### Linear thermal expansion coefficient at 300 K and Young's modulus across crystals that contain barium

For 9 crystals that contain barium, linear thermal expansion coefficient at 300 K and Young's modulus were calculated with PBEsol using Quantum ESPRESSO. The results are tabulated below.

\begin{tabular}{lrrr}
\hline
crystal & structure & linear thermal expansion at 300 K (×10⁻⁶/K) & Young's modulus (GPa) \\
\hline
BaSr3 & Fm-3m & 23.72 & 16.49 \\
BaSr2Hg3 & P-3m1 & 23.06 & 42.12 \\
BaBrF & P4/nmm & 22.45 & 49.48 \\
Ba4TeS3 & Pm-3m & 15.34 & 59.50 \\
BaMg2SbAs & C2/m & 13.11 & 72.57 \\
Ba2SrAl3Ge3H3 & R3 & 12.97 & 95.78 \\
BaWO4 & I4\_1/a & 12.14 & 66.98 \\
BaO & P6\_3/mmc & 9.84 & 42.54 \\
Ba2NbAlO6 & Fm-3m & 8.80 & 258.63 \\
\hline
\end{tabular}

The largest linear thermal expansion coefficient at 300 K is found for BaSr3 and the smallest linear thermal expansion coefficient at 300 K for Ba2NbAlO6, at 23.72 ×10⁻⁶/K and 8.80 ×10⁻⁶/K. Where the Young's modulus is higher, the linear thermal expansion coefficient at 300 K is mostly smaller.

The trend does not hold for BaMg2SbAs and BaO. With 72.57 GPa against 42.54 GPa, the Young's modulus of BaMg2SbAs is higher, while its linear thermal expansion coefficient at 300 K, 13.11 ×10⁻⁶/K against 9.84 ×10⁻⁶/K, is larger. The mean linear thermal expansion coefficient at 300 K is 10.26 ×10⁻⁶/K for the 3 crystals that contain oxygen and 18.44 ×10⁻⁶/K for the remainder.